Calculations with vdW-DF-C09 in SIESTA 5.4.2 were carried out for 7 crystals that contain magnesium, and the resulting band gaps are tabulated below. The geometries were taken from an earlier relaxation carried out with PBE. No calculation is needed for the mean atomic mass, which is determined by the formula of each crystal.

```json
[
  {"crystal": "Mg3ZnO4 (C2/m)", "band gap (eV)": 3.1, "mean atomic mass (u)": 25},
  {"crystal": "MgCr2O4 (Cmcm)", "band gap (eV)": 1.4, "mean atomic mass (u)": 27},
  {"crystal": "Mg2SiSnO6 (R3)", "band gap (eV)": 3.3, "mean atomic mass (u)": 29},
  {"crystal": "MgZn3O4 (P3m1)", "band gap (eV)": 1.2, "mean atomic mass (u)": 36},
  {"crystal": "Mg6Te2SeS3 (P31m)", "band gap (eV)": 2.0, "mean atomic mass (u)": 48},
  {"crystal": "MgMnGe (P4/nmm)", "band gap (eV)": 0.0, "mean atomic mass (u)": 51},
  {"crystal": "MgPd3 (Cmmm)", "band gap (eV)": 0.0, "mean atomic mass (u)": 86}
]
```

For the 4 crystals that contain oxygen, the band gap averages 2.2 eV. The remaining crystals average 0.7 eV. Crystals with a higher mean atomic mass are generally found to have a smaller band gap, although the trend is not followed in every case. An exception to this is found in Mg2SiSnO6 and Mg3ZnO4. The mean atomic mass of Mg2SiSnO6 is higher (29 u against 25 u), yet its band gap is larger, at 3.3 eV compared with 3.1 eV.